Calculated values of shear modulus, bulk modulus and Poisson's ratio for 20 crystals that contain oxygen follow. Method: r2SCAN, program: unnamed code.

| crystal | shear modulus (GPa) | bulk modulus (GPa) | Poisson's ratio |
|---|---|---|---|
| AlGaIn2O6 (Pm) | 87.82 | 202 | 0.3102 |
| ZrAl2O5 (Cmcm) | 77.38 | 171 | 0.3032 |
| HgReO3 (cubic perovskite) | 77.68 | 239 | 0.3533 |
| La2MnNiO6 (R-3) | 75.87 | 182 | 0.3174 |
| Ga2O3 (R-3c) | 103.76 | 235 | 0.3075 |
| HfGeO4 (P-42_1m) | 122.85 | 231 | 0.2742 |
| SrCaO2 (P4/mmm) | 68.31 | 103 | 0.2289 |
| Ca2AlRuO6 (Fm-3m) | 110.03 | 193 | 0.2604 |
| ZnCdHgO3 (C2/m) | 27.16 | 95 | 0.3694 |
| CaSn2PbO6 (P4/mmm) | 93.28 | 171 | 0.2694 |
| CaSiO3 (cubic perovskite) | 170.82 | 244 | 0.2158 |
| Cd4S3O (Pm-3m) | 40.77 | 91 | 0.3045 |
| ThGeO4 (I4_1/amd) | 56.18 | 169 | 0.3501 |
| TiSnO4 (I-4m2) | 51.32 | 187 | 0.3742 |
| YScGa2O6 (R3) | 77.82 | 187 | 0.3170 |
| Mg2ZnCdO4 (P3m1) | 36.86 | 123 | 0.3634 |
| CO2 (P4_12_12) | 148.99 | 145 | 0.1169 |
| ZrHf2SnO8 (Cm) | 46.84 | 186 | 0.3841 |
| ZnCdO2 (R3m) | 23.69 | 121 | 0.4079 |
| ZrO2 (P2_1/c) | 91.92 | 190 | 0.2912 |

The shear modulus is highest for CaSiO3 at 170.82 GPa and lowest for ZnCdO2 at 23.69 GPa. As a rule, the entries with higher shear moduli show lower Poisson's ratios. Compare Ga2O3 with SrCaO2: shear modulus 103.76 GPa and 68.31 GPa, Poisson's ratio 0.3075 and 0.2289. Here the higher shear modulus comes with the higher Poisson's ratio.